### Calculated volume per atom and density of crystals of two elements

The following table holds the volume per atom and density of 10 crystals of two elements. All values come from calculations with TPSS in VASP.

| crystal | structure | volume per atom (Å³) | density (g/cm³) |
|---|---|---|---|
| Si2Ge | P-3m1 | 21.282 | 3.3 |
| Mg2Sn | antifluorite | 25.982 | 3.6 |
| SiGe | zinc blende | 21.849 | 3.8 |
| Ge3N4 | I-43d | 11.755 | 5.5 |
| ZrB | rock salt | 14.676 | 5.8 |
| In7Sb | P-6m2 | 26.630 | 7.2 |
| AgSn2 | I4/mmm | 23.427 | 8.2 |
| YbSe | rock salt | 25.549 | 8.2 |
| Bi2O3 | Pn-3m | 17.025 | 9.1 |
| AuRh | P4/mmm | 15.542 | 16.0 |

In this table the volume per atom and the density show no clear relation. Density in g/cm³ is 1.6605 times the ratio of mean atomic mass, in u, to volume per atom, in Å³. In7Sb gives the largest volume per atom, 26.630 Å³. At the other end, Ge3N4 gives 11.755 Å³.